**Results for crystals of two elements: density of states near the Fermi level and formation energy**

Below are the density of states near the Fermi level and formation energy of 9 crystals of two elements. They were calculated, not measured. The method was r2SCAN, and the program was GPAW 26.7.0. The mean atomic mass was taken from the formula. The calculations do not affect it.

| crystal | structure | DOS within 0.2 eV of the Fermi level (states/eV per atom) | mean atomic mass (u) | formation energy (eV/atom) |
|---|---|---|---|---|
| AlCu | P-1 | 0.202 | 45.26 | −0.24 |
| CsSb | zinc blende | 5.362 | 127.34 | 0.67 |
| CaAl6 | Pm-3m | 0.131 | 28.85 | 0.42 |
| NaHg | Cmcm | 0.351 | 111.79 | −0.26 |
| Ge7Pb | Pmm2 | 0.041 | 89.45 | 0.09 |
| Ta3Ga | Cmmm | 0.788 | 153.14 | −0.11 |
| Mg4Pd | Ccce | 0.373 | 40.73 | −0.16 |
| LaCd2 | P6/mmm | 0.736 | 121.24 | −0.42 |
| GeSn | Pmna | 0.067 | 95.67 | 0.07 |

The highest density of states near the Fermi level in the table belongs to CsSb, with 5.362 states/eV per atom. The lowest belongs to Ge7Pb, with 0.041 states/eV per atom. In most pairs of crystals, the one with the higher mean atomic mass also has the higher density of states near the Fermi level. GeSn does not fit this pattern when set beside Mg4Pd. Its mean atomic mass is higher, 95.67 u against 40.73 u. Its density of states near the Fermi level is lower, 0.067 states/eV per atom against 0.373 states/eV per atom. Ge7Pb and CaAl6 likewise contradict the tendency. Of the two, Ge7Pb has the higher mean atomic mass (89.45 u versus 28.85 u). The density of states near the Fermi level of Ge7Pb (0.041 states/eV per atom) is still lower than that of CaAl6 (0.131 states/eV per atom).